For 17 crystals that contain titanium we calculated the density of states near the Fermi level, density and mean nearest-neighbour distance with PBE in SIESTA, and the results are in the table below. The mean atomic mass is simply derived from the formula, so it does not depend on the calculations.

```
crystal     structure  DOS within 0.2 eV of the Fermi level (states/eV per atom)  mean atomic mass (u)  density (g/cm³)  mean nearest-neighbour distance (Å)
Sr2TiRuO6        I4/m                                                      0.255                    42              5.7                                2.110
TiTa5N3            Cm                                                      0.315                   111             13.8                                2.141
Ti2InC       P6_3/mmc                                                      0.317                    56              6.0                                2.361
TiSiGe           C2/c                                                      0.366                    50              5.4                                2.599
Hf2Ti2CN3        Pmm2                                                      0.371                    63              9.6                                2.190
ZrHf2Ti2N5         Cm                                                      0.403                    61              9.2                                2.194
TiVSi4           Amm2                                                      0.534                    35              4.2                                2.492
Li4TiNb3        Im-3m                                                      0.556                    44              4.8                                2.714
Ti3AlC          Pm-3m                                                      0.607                    37              4.1                                2.265
Ti2TaRuSi4       Pmmm                                                      0.650                    61              6.9                                2.538
TiNiPt           Imm2                                                      0.709                   101             11.9                                2.635
TiMo2          I4/mmm                                                      0.811                    80              8.3                                2.712
TiMo3            R-3m                                                      0.829                    84              8.8                                2.725
TiW3             R-3m                                                      0.909                   150             15.4                                2.751
MgTi          WC type                                                      1.168                    36              3.1                                2.915
TiTa            P-3m1                                                      1.462                   114             10.5                                2.892
TiTa           P4/mmm                                                      1.589                   114             10.6                                2.796
```

There is a rough trend that the mean nearest-neighbour distance is larger where the density of states near the Fermi level is higher. Ti3AlC and TiSiGe go the other way. Although the density of states near the Fermi level of Ti3AlC (0.607 states/eV per atom) is higher than that of TiSiGe (0.366 states/eV per atom), the mean nearest-neighbour distance of Ti3AlC (2.265 Å) is smaller than that of TiSiGe (2.599 Å). Hf2Ti2CN3 and Ti2InC also go against the trend: the density of states near the Fermi level of Hf2Ti2CN3 is higher (0.371 states/eV per atom against 0.317 states/eV per atom), yet its mean nearest-neighbour distance is smaller (2.190 Å against 2.361 Å). In terms of density of states near the Fermi level, Sr2TiRuO6 sits at the low end with 0.255 states/eV per atom and TiTa (P4/mmm) at the high end with 1.589 states/eV per atom. The mean density of states near the Fermi level is 0.363 states/eV per atom for the 3 crystals that contain nitrogen and 0.769 states/eV per atom for all other crystals in the table.